Using the unnamed code with r2SCAN, the density, band gap and minimum optical phonon frequency were calculated for 8 crystals that contain sulfur, and the results are gathered in the table. Note on the columns: the mean atomic mass is derived from the formula, not from the calculations.

| crystal | density (g/cm³) | mean atomic mass (u) | band gap (eV) | min. optical phonon at Γ (cm⁻¹) |
|---|---|---|---|---|
| Li2ZnSiSe2S2 (C2) | 3.31 | 41.18 | 2.7 | 88.91 |
| Ga4SeS3 (Pm) | 3.97 | 56.76 | 2.1 | 63.12 |
| Cu3TeS3Cl (R3m) | 4.66 | 56.23 | 1.0 | 61.13 |
| BaZrS3 (cubic perovskite) | 4.23 | 64.95 | 0.8 | 26.85 |
| Cd4Te2SeS (P3m1) | 5.46 | 101.98 | 0.6 | 23.71 |
| Hg3Te2S (P3m1) | 7.63 | 148.17 | 0.0 | 14.73 |
| HgS (wurtzite) | 7.41 | 116.33 | 0.0 | 21.93 |
| Zn2Hg2TeSe2S (P3m1) | 6.65 | 106.19 | 0.0 | 20.06 |

There is a general trend for the minimum optical phonon frequency to be higher where the band gap is larger.

Calculations of this kind do not tell us whether all of these crystals can actually be made, and some of them exist only on paper.